The table lists the density of states near the Fermi level, Young's modulus and Poisson's ratio of 16 crystals of two elements, calculated with PBE+D3(BJ) in the unnamed code. The mean atomic mass is not a calculated result but follows from the chemical formula.

```
crystal,structure,DOS within 0.2 eV of the Fermi level (states/eV per atom),mean atomic mass (u),Young's modulus (GPa),Poisson's ratio
PdBi2,I4/mmm,0.395,174.8,61.1,0.3562
PtTe2,CdI2 type,0.418,150.1,104.3,0.2617
PtSn2,P-3m1,0.453,144.2,58.6,0.3586
ZrTe2,CdI2 type,0.339,115.5,61.5,0.1974
InSe,rock salt,0.493,96.9,46.2,0.3626
InSe,P6_3/mmc,0.504,96.9,36.0,0.2755
RuSe2,P6_3/mmc,0.974,86.3,49.2,0.3487
RuSe2,CdI2 type,1.225,86.3,49.5,0.3809
NbSe2,CdI2 type,0.544,83.6,90.3,0.2046
TaS2,CdI2 type,0.474,81.7,95.3,0.1887
AuO2,Cmcm,0.776,76.3,56.5,0.2455
GaSe,P6_3/mmc,0.375,74.3,46.8,0.2466
FeSe2,P6_3/mmc,0.547,71.3,61.8,0.2907
NbS2,CdI2 type,0.548,52.3,96.8,0.1881
VS2,CdI2 type,0.685,38.4,105.3,0.1811
TiS2,CdI2 type,0.176,37.3,84.8,0.1923
```

Across the table, a higher Poisson's ratio generally occurs with a lower Young's modulus. The trend does not hold for PdBi2 and GaSe, among others: PdBi2 has the higher Poisson's ratio of the two (0.3562 against 0.2466) but a higher Young's modulus (61.1 GPa against 46.8 GPa). Grouping the crystals by whether they contain sulfur gives a mean Young's modulus of 95.5 GPa for the 4 that do and 60.1 GPa for the others. Of all entries, VS2 has the highest Young's modulus, at 105.3 GPa, and InSe (P6_3/mmc) the lowest Young's modulus, at 36.0 GPa. In the series VS2 105.3 GPa, NbS2 96.8 GPa, TaS2 95.3 GPa, one element moves down its group, and the Young's modulus decreases with every step.